# The band gaps of crystals that contain barium

For 8 crystals that contain barium, the band gaps were calculated with PBEsol, using Elk 10.4.9, and are collected in the table below. The mean atomic mass in the table is fixed by the formula of each crystal, so no calculation is needed for it.

```
crystal      structure  band gap (eV)  mean atomic mass (u)
BaTeS2         P-42_1m          1.274                  82.3
BaIn2           P4/nmm          0.000                 122.3
BaTiSe3           P3m1          0.499                  84.4
BaBi3       Cu3Au type          0.000                 191.1
BaAgAs           P-6m2          0.000                 106.7
BaLiAs           P-6m2          0.529                  73.1
BaHgO2            R-3m          2.364                  92.5
BaSrHfSnO6       F-43m          4.055                  61.8
```

There is a general trend in the table. When the mean atomic mass is higher, the band gap is in most cases smaller. Not every pair follows the tendency. BaHgO2 has the higher mean atomic mass (92.5 u, compared with 73.1 u for BaLiAs), yet its band gap is larger (2.364 eV, compared with 0.529 eV).